### Carbon interstitials: defect formation energy and maximum shift of a host atom

The following table contains the defect formation energy and maximum shift of a host atom of 7 carbon interstitials. All values are calculated, using PET-MAD-S 1.6 in UPET 0.3.1.

<table>
<tr><th>crystal</th><th>crystal structure</th><th>defect</th><th>defect formation energy (eV)</th><th>max. shift of a host atom (Å)</th></tr>
<tr><td>Zr2TaNbN4</td><td>P-6m2</td><td>C interstitial, cell of 33 atoms</td><td>5.4</td><td>0.70</td></tr>
<tr><td>Zr6CN5</td><td>P-3m1</td><td>C interstitial, cell of 37 atoms</td><td>3.6</td><td>0.62</td></tr>
<tr><td>Sc4C3N</td><td>Pm-3m</td><td>C interstitial, cell of 33 atoms</td><td>-1.3</td><td>0.51</td></tr>
<tr><td>Mo3Ge</td><td>Pm-3n</td><td>C interstitial, cell of 33 atoms</td><td>3.5</td><td>0.51</td></tr>
<tr><td>YNbSi4</td><td>Amm2</td><td>C interstitial, cell of 31 atoms</td><td>2.2</td><td>0.25</td></tr>
<tr><td>W2C</td><td>P-31m</td><td>C interstitial, cell of 28 atoms</td><td>1.2</td><td>0.16</td></tr>
<tr><td>Pd</td><td>fcc</td><td>C interstitial, cell of 28 atoms</td><td>0.6</td><td>0.05</td></tr>
</table>

There is a general tendency for the maximum shift of a host atom to be larger in crystals whose defect formation energy is higher. The tendency does not hold for the C interstitial in W2C and the C interstitial in Sc4C3N. Although the defect formation energy of the C interstitial in W2C is higher (1.2 eV, compared with -1.3 eV), its maximum shift of a host atom of 0.16 Å is smaller than the 0.51 Å of the C interstitial in Sc4C3N. The largest maximum shift of a host atom in the table belongs to the C interstitial in Zr2TaNbN4, at 0.70 Å. The smallest belongs to the C interstitial in Pd, at 0.05 Å. Only neutral defects are considered, and the pure elements serve as the reservoir for the atoms exchanged.